The table lists the distance to the site's neighbours, change in volume per atom and density of states near the Fermi level of 15 copper-doped crystals, calculated with r2SCAN in the unnamed plane-wave code.

```
crystal	crystal structure	defect	mean distance to neighbours (Å)	change in volume (%)	DOS within 0.4 eV of the Fermi level (states/eV per atom)
CoNi3Si8	Cmmm	Cu-doped, cell of 24 atoms	2.38	1.642	0.2
NiB	Cmcm	Cu-doped, cell of 24 atoms	2.20	0.943	0.3
CoNiPt2Si4	Pm	Cu-doped, cell of 32 atoms	2.56	0.651	0.3
Co2Ni2Si7Ge	Fmm2	Cu-doped, cell of 24 atoms	2.41	0.477	0.3
Co3NiSi8	I4/mmm	Cu-doped, cell of 48 atoms	2.37	0.429	0.2
Cr3Si	Pm-3n	Cu-doped, cell of 32 atoms	2.62	0.409	0.7
MoP	WC type	Cu-doped, cell of 36 atoms	2.47	0.157	0.4
Ru	fcc	Cu-doped, cell of 27 atoms	2.70	-0.324	1.0
Nb3Pt	Pm-3n	Cu-doped, cell of 32 atoms	2.85	-0.440	1.0
Ba3Zn2Au2P4	P-3m1	Cu-doped, cell of 44 atoms	2.54	-0.445	0.1
AlNi	CsCl type	Cu-doped, cell of 32 atoms	2.50	-0.557	0.5
Cr3Rh	Pm-3n	Cu-doped, cell of 32 atoms	2.50	-0.772	1.3
AuPt	WC type	Cu-doped, cell of 36 atoms	2.80	-0.876	0.5
NaAg2	P6/mmm	Cu-doped, cell of 27 atoms	2.95	-1.293	0.3
LiMg7	P-6m2	Cu-doped, +0.5% biaxial strain in the (0001) plane, cell of 24 atoms	3.06	-2.005	0.3
```

On the whole, a larger change in volume per atom goes with a smaller distance to the site's neighbours. Cu-doped CoNiPt2Si4 and Cu-doped MoP depart from this pattern. The change in volume per atom is larger for Cu-doped CoNiPt2Si4 (0.651 %) than for Cu-doped MoP (0.157 %), yet the distance to the site's neighbours of Cu-doped CoNiPt2Si4, at 2.56 Å, is larger than the 2.47 Å found for Cu-doped MoP. Cu-doped Ru and Cu-doped Cr3Rh form a second exception: Cu-doped Ru has the larger change in volume per atom (-0.324 % against -0.772 %), yet its distance to the site's neighbours is larger (2.70 Å against 2.50 Å). Taking the 6 crystals that contain nickel as a group, their mean distance to the site's neighbours is 2.40 Å, against 2.72 Å for all others.